**Bulk modulus and shear modulus of crystals of space group I4/mmm from calculation**

This table holds calculated values, not measured ones: the bulk modulus and shear modulus of 14 crystals of space group I4/mmm, obtained with MACE-MPA-0 in MACE 0.3.16.

| crystal | bulk modulus (GPa) | shear modulus (GPa) |
|---|---|---|
| TaPd3 | 229.44 | 95 |
| Sr4Ti2NbSnO12 | 160.19 | 93 |
| TaAl3 | 160.84 | 115 |
| LiAu8 | 119.43 | 22 |
| Ba2TiO4 | 107.01 | 55 |
| BaLaBi | 26.33 | 15 |
| Mn2FeCo2 | 154.62 | 91 |
| Co4IrSi10 | 180.48 | 57 |
| Sc4Sb2O | 82.54 | 17 |
| NbSi2 | 166.56 | 101 |
| Sc2InN3 | 175.96 | 121 |
| VCo3 | 221.18 | 106 |
| Al8CoCu2Ru | 113.88 | 60 |
| Ga2InC2 | 115.29 | 38 |

I find the highest bulk modulus for TaPd3, 229.44 GPa, and the lowest for BaLaBi, 26.33 GPa. Crystals with a higher shear modulus mostly have a higher bulk modulus as well. Sr4Ti2NbSnO12 and Co4IrSi10 go against this: with 93 GPa against 57 GPa, Sr4Ti2NbSnO12 has the higher shear modulus, while its bulk modulus (160.19 GPa) is lower than that of Co4IrSi10 (180.48 GPa). Another case I want to point out involves TaAl3 and TaPd3. I obtain a shear modulus of 115 GPa for TaAl3 and 95 GPa for TaPd3, so TaAl3 has the higher shear modulus. The bulk modulus of TaAl3, however, is lower, with 160.84 GPa for TaAl3 against 229.44 GPa for TaPd3.